We run r2SCAN calculations in GPAW on 12 crystals of space group P4/mmm that contain sulfur and collect their band gaps in the table below. The structures we start from come out of an earlier relaxation with PBEsol, not with the method used here. We work out the mean atomic mass from the formula, so it isn't a result of the calculations.

```
crystal,mean atomic mass (u),band gap (eV)
CaMgS2,32.13,2.89
Na4SeS,33.83,2.84
Mg2SeS,39.91,2.88
YScS2,49.50,0.00
BaTiSO2,49.85,0.83
MgCdS2,50.21,0.69
Mg2TeS,52.07,1.58
CdZnS2,60.48,0.00
Zn2TeS,72.60,0.00
CdSnS2,73.81,0.00
CdHgS2,94.28,0.00
Pb2SeS,131.36,0.37
```

Band gap and mean atomic mass tend to pull in opposite directions here: a larger band gap usually comes with a lower mean atomic mass. One exception shows up with Mg2TeS and YScS2: Mg2TeS has the larger band gap (1.58 eV against 0.00 eV), and still its mean atomic mass is higher, 52.07 u against 49.50 u. The 4 crystals that contain magnesium have a mean band gap of 2.01 eV, and the others have one of 0.51 eV.